This table gives formation energy, band gap and lattice parameter a for 10 crystals of space group P4/m that contain oxygen. They were computed in VASP at the PBE level. No calculation is needed for the mean atomic mass, which follows from the formula.

| crystal | formation energy (eV/atom) | band gap (eV) | a (Å) | mean atomic mass (u) |
|---|---|---|---|---|
| Sr2HfPbO6 | -2.53 | 1.288 | 5.851 | 65.7 |
| Sr2ZrHfO6 | -3.35 | 3.438 | 5.802 | 54.1 |
| Sr4ZrSn3O12 | -2.50 | 2.608 | 5.769 | 49.5 |
| Sr2NbSnO6 | -2.51 | 0.000 | 5.858 | 48.3 |
| Sr2ZrSnO6 | -2.77 | 3.052 | 5.780 | 48.1 |
| Sr4Zr3SnO12 | -3.05 | 3.784 | 5.803 | 46.7 |
| Li2BiSbO6 | -1.27 | 0.000 | 5.539 | 44.1 |
| Sr2TiSnO6 | -2.67 | 2.364 | 5.652 | 43.8 |
| Li2TaVO6 | -2.38 | 0.823 | 5.264 | 34.2 |
| Li2VSbO6 | -1.82 | 0.544 | 5.257 | 28.3 |

- Of all entries, Sr2NbSnO6 has the largest lattice parameter a (5.858 Å) and Li2VSbO6 the smallest (5.257 Å).
- Where the mean atomic mass is higher, the lattice parameter a is mostly larger too.
- The tendency does not hold for Sr4ZrSn3O12 and Sr4Zr3SnO12. Although the mean atomic mass of Sr4ZrSn3O12, 49.5 u, is higher than that of Sr4Zr3SnO12, 46.7 u, its lattice parameter a of 5.769 Å is smaller than the 5.803 Å of Sr4Zr3SnO12.
- The same holds for Sr2ZrHfO6 and Sr2NbSnO6: although the mean atomic mass of Sr2ZrHfO6 is higher, at 54.1 u against 48.3 u for Sr2NbSnO6, the lattice parameter a of Sr2ZrHfO6 is smaller, at 5.802 Å against 5.858 Å.
- Of the crystals, 7 contain strontium. Their mean lattice parameter a is 5.788 Å, compared with 5.353 Å for the remainder.